Films that contain arsenic: surface energy, ionisation energy, band gap and mean nearest-neighbour distance

Here you will find 15 films that contain arsenic, each with its surface energy, ionisation energy, band gap and mean nearest-neighbour distance as calculated in CP2K 2026.2 at the LDA level.

| crystal | crystal structure | film | surface energy (J/m²) | ionisation energy (eV) | band gap (eV) | mean nearest-neighbour distance (Å) |
|---|---|---|---|---|---|---|
| LaAs2(001) | P2_1/c | 10.2 Å | 1.1 | 3.598 | 0.2 | 2.6568 |
| In2SbAs(110) | I-42d | 8.9 Å | 0.6 | 4.834 | 0.8 | 2.6547 |
| In3SbAsP(100) | Imm2 | 8.6 Å | 0.6 | 4.806 | 0.6 | 2.5961 |
| GaIn2As3(100) | Imm2 | 8.4 Å | 0.7 | 4.976 | 0.9 | 2.4893 |
| AlGaSbAs(11-20) | P3m1 | 8.3 Å | 0.6 | 5.144 | 1.0 | 2.4602 |
| Al2InSbAs2(100) | Imm2 | 4.2 Å | 0.6 | 5.268 | 1.5 | 2.4470 |
| AlInAs2(11-20) | P3m1 | 4.1 Å | 0.6 | 5.608 | 1.9 | 2.4347 |
| Al5SbAs2P2(010) | Imm2 | 8.1 Å | 0.9 | 5.061 | 0.7 | 2.3932 |
| GaTlAsP(11-20) | R3m | 4.1 Å | 0.5 | 5.303 | 1.2 | 2.3854 |
| Al3AsP2(100) | Pmn2_1 | 5.9 Å | 1.1 | 5.558 | 0.3 | 2.3423 |
| Al3InBAs5(11-20) | R3m | 3.9 Å | 0.6 | 5.376 | 1.4 | 2.2808 |
| AlBBiAs(11-20) | R3m | 3.9 Å | 0.7 | 5.191 | 1.2 | 2.1590 |
| BAs(110) | zinc blende | 16.9 Å | 1.9 | 5.213 | 0.3 | 2.0292 |
| Mn2As2O7(110) | C2/m | 5.2 Å | 0.8 | 5.871 | 1.3 | 1.7558 |
| B3AsN2(100) | Imm2 | 7.1 Å | 0.8 | 5.829 | 1.4 | 1.6069 |

The ionisation energy ranges from 3.598 eV for LaAs2(001) up to 5.871 eV for Mn2As2O7(110). As a rule, the ionisation energy goes down as the mean nearest-neighbour distance goes up, though not in every case.

It does not hold for AlInAs2(11-20) and AlBBiAs(11-20). Here the crystal with the larger mean nearest-neighbour distance, AlInAs2(11-20) (2.4347 Å against 2.1590 Å), is also the one whose ionisation energy is higher (5.608 eV against 5.191 eV). Likewise, Al3AsP2(100) does not follow the pattern relative to BAs(110). Its mean nearest-neighbour distance is larger (2.3423 Å, compared with 2.0292 Å for BAs(110)), and yet its ionisation energy of 5.558 eV is higher than the value of 5.213 eV for BAs(110). Although the mean nearest-neighbour distance is almost the same for LaAs2(001) and In2SbAs(110), at 2.6568 Å and 2.6547 Å, the ionisation energy differs clearly: 3.598 eV against 4.834 eV.